Results for crystals that contain aluminium: band gap and effective hole mass

For 6 crystals that contain aluminium, band gap and effective hole mass were calculated with r2SCAN+SOC in the unnamed plane-wave code. The table sums up what came out. The geometries were taken as relaxed with r2SCAN, a different method from the one used for these results. The average atomic mass needs no calculation of this kind, since the formula fixes it.

```
crystal   structure  band gap (eV)  hole mass (mₑ)  mean atomic mass (u)
Lu2YAlN4        R3m           0.56            0.40                  65.2
YSc2AlN4        R3m           0.59            0.42                  32.7
YSc2AlN4     I4/mmm           0.75            0.44                  32.7
Y2AlN3         C2/m           1.04            0.37                  41.1
AlIn2N3        C2/m           1.17            0.47                  49.8
AlGa2N3        C2/m           1.51            0.66                  34.7
```

In most cases a larger band gap goes along with a larger effective hole mass. Y2AlN3 and YSc2AlN4 (R3m) are a case where it does not hold. Y2AlN3 has 1.04 eV for band gap and YSc2AlN4 (R3m) has 0.59 eV, yet the effective hole mass of Y2AlN3 is smaller, at 0.37 mₑ against 0.42 mₑ. The band gap is largest for AlGa2N3, at 1.51 eV, and smallest for Lu2YAlN4, at 0.56 eV.

One caveat: not all of these crystals are known to be makeable, and calculations of this kind do not settle that. Some are paper-only.